### Table of effective electron mass and volume per atom for crystals of four elements

This entry covers 18 crystals of four elements. Their effective electron mass and volume per atom were calculated with LDA, using GPAW 26.7.0.

```
crystal     structure  electron mass (mₑ)  volume per atom (Å³)
MgHfB2O6          R-3               1.859                   9.5
Hf2TiSiO8       I-4m2               1.624                  11.1
BaCdFeH6        F-43m               0.992                  10.2
CaMg2C3N6        C2/m               0.855                  11.4
Al3InB2N6        P3m1               0.597                   9.5
HfSiN2O            Cc               0.550                  14.8
SiGeSe2S2          C2               0.491                  23.1
Li2AlGaTe4        I-4               0.459                  28.4
CsBa2PI2        P-6m2               0.367                  40.7
LuAlGa2S6          R3               0.365                  18.7
Li2ZnSnS4       I-42m               0.244                  20.0
ScTaSn2O6       Fm-3m               0.242                  12.8
Li2CdSnS4       I-42m               0.229                  21.4
Ge2PbTe2Se       P3m1               0.203                  26.0
Mg2AlCuTe4      I-42m               0.140                  29.0
Mg2HgSeS2        P3m1               0.109                  23.8
ZnCdHgS3         Imm2               0.079                  22.1
Al4Bi2SbAs      P-42m               0.039                  28.0
```

Of all entries, MgHfB2O6 shows the largest effective electron mass (1.859 mₑ). The smallest effective electron mass belongs to Al4Bi2SbAs (0.039 mₑ). In this table, the effective electron mass tends to be smaller where the volume per atom is larger. CsBa2PI2 has a larger volume per atom than ZnCdHgS3, at 40.7 Å³ against 22.1 Å³. Yet its effective electron mass is larger, at 0.367 mₑ against 0.079 mₑ. The 3 crystals that contain hafnium have a mean effective electron mass of 1.344 mₑ. The others have a mean of 0.361 mₑ.